### Table of volume per atom, minimum optical phonon frequency, maximum zone-centre phonon frequency without LO shift and band gap for crystals that contain aluminium

We now look at 8 crystals that contain aluminium. Their volume per atom, minimum optical phonon frequency, maximum zone-centre phonon frequency without LO shift and band gap, as given below, come from r2SCAN calculations carried out in VASP.

| crystal | structure | volume per atom (Å³) | min. optical phonon at Γ (cm⁻¹) | max. phonon at Γ, no LO shift (cm⁻¹) | band gap (eV) |
|---|---|---|---|---|---|
| Al2Rh | antifluorite | 16.48 | 253.2 | 312.6 | 0.00 |
| AlIn2As3 | P3m1 | 26.51 | 44.7 | 357.7 | 0.69 |
| AlGa2SbAs2 | Imm2 | 24.85 | 63.1 | 362.1 | 0.84 |
| AlIn3As2P2 | Pmm2 | 25.55 | 55.9 | 377.1 | 1.03 |
| Al3SbAsP | Imm2 | 24.06 | 78.0 | 409.6 | 1.40 |
| Y2AlGaN4 | P2/m | 11.70 | 48.5 | 629.1 | 1.51 |
| Sc2AlGaN4 | Pmmm | 10.32 | 24.1 | 720.5 | 0.98 |
| AlGaB2N4 | R3m | 8.40 | 139.6 | 1161.9 | 3.24 |

Crystals with a higher maximum zone-centre phonon frequency without LO shift mostly have a smaller volume per atom, although this is a tendency rather than a strict rule. Compare AlIn3As2P2 with Al2Rh. Although the maximum zone-centre phonon frequency without LO shift of AlIn3As2P2 (377.1 cm⁻¹) is higher than that of Al2Rh (312.6 cm⁻¹), the volume per atom of AlIn3As2P2 (25.55 Å³) is larger than that of Al2Rh (16.48 Å³). Averaged over the 4 crystals that contain arsenic, the volume per atom is 25.24 Å³, compared with 11.72 Å³ for the remaining crystals.